Results for crystals of space group P3m1: degree of spin polarisation near the Fermi level, maximum atomic spin moment and density of states near the Fermi level

We calculated the degree of spin polarisation near the Fermi level, maximum atomic spin moment and density of states near the Fermi level of 9 crystals of space group P3m1 with LDA as implemented in SIESTA, and the values are collected in the table. The geometries used here were taken from earlier relaxations with PBEsol.

\begin{tabular}{lrrr}
\hline
crystal & degree of spin polarisation (\%) & max. spin moment of an atom (μB) & DOS within 0.2 eV of the Fermi level (states/eV per atom) \\
\hline
FeNiPBr & 40.75 & 0.3 & 0.853 \\
TiNbCrN3 & 0.62 & 2.1 & 0.438 \\
ZnCoSO & 86.37 & 2.4 & 0.829 \\
CoAg & 48.98 & 1.6 & 0.628 \\
Mn3Ni2PtSb3 & 95.37 & 3.8 & 0.247 \\
VGaGeC & 18.78 & 1.7 & 0.634 \\
CrCoTeSe & 13.72 & 3.1 & 0.970 \\
Co2Ni3Pd & 72.20 & 1.7 & 1.238 \\
VSnPbC & 53.37 & 1.5 & 0.790 \\
\hline
\end{tabular}

Within this table, the density of states near the Fermi level could not be predicted from the maximum atomic spin moment. Among these crystals, the density of states near the Fermi level reached its maximum of 1.238 states/eV per atom for Co2Ni3Pd and its minimum of 0.247 states/eV per atom for Mn3Ni2PtSb3.